## Crystals of space group R3m: bulk modulus, Young's modulus, effective hole mass and mean nearest-neighbour distance

Below are the bulk modulus, Young's modulus, effective hole mass and mean nearest-neighbour distance of 16 crystals of space group R3m. They were calculated with PBEsol. The program was the unnamed code.

| crystal | bulk modulus (GPa) | Young's modulus (GPa) | hole mass (mₑ) | mean nearest-neighbour distance (Å) |
|---|---|---|---|---|
| Rb4CdAsP | 15 | 18 | 1.82 | 3.01 |
| CdSnSe2 | 41 | 36 | 0.68 | 2.68 |
| Zn5Cd2Te7 | 47 | 52 | 0.23 | 2.65 |
| Zn5Te4Se | 52 | 64 | 0.19 | 2.57 |
| Mg2Zn3TeSe4 | 53 | 49 | 0.40 | 2.49 |
| Al3InSb3As | 54 | 72 | 0.15 | 2.59 |
| ZnSe | 65 | 74 | 0.26 | 2.44 |
| Al4SbAs2P | 69 | 95 | 0.26 | 2.45 |
| Be3CdSeS3 | 78 | 104 | 0.46 | 2.17 |
| Ga5AsP4 | 82 | 127 | 0.19 | 2.36 |
| Al4GaP5 | 87 | 119 | 0.32 | 2.37 |
| MgZn4O5 | 139 | 112 | 0.55 | 1.97 |
| Al3GaInN5 | 181 | 239 | 0.65 | 1.92 |
| TiSiC2 | 190 | 173 | 1.39 | 1.93 |
| YSc3InN5 | 196 | 315 | 0.40 | 2.27 |
| Sc2AlIn2N5 | 205 | 296 | 0.55 | 2.21 |

YSc3InN5 has the highest Young's modulus in the table, at 315 GPa. Rb4CdAsP has the lowest, at 18 GPa. Crystals with a higher Young's modulus mostly have a higher bulk modulus as well. Ga5AsP4 and MgZn4O5 go against this tendency. The Young's modulus of Ga5AsP4 is higher, at 127 GPa against 112 GPa. Yet its bulk modulus is lower, at 82 GPa against 139 GPa. 3 crystals in the table contain nitrogen. Their mean Young's modulus is 283 GPa. The mean for the other crystals is 84 GPa.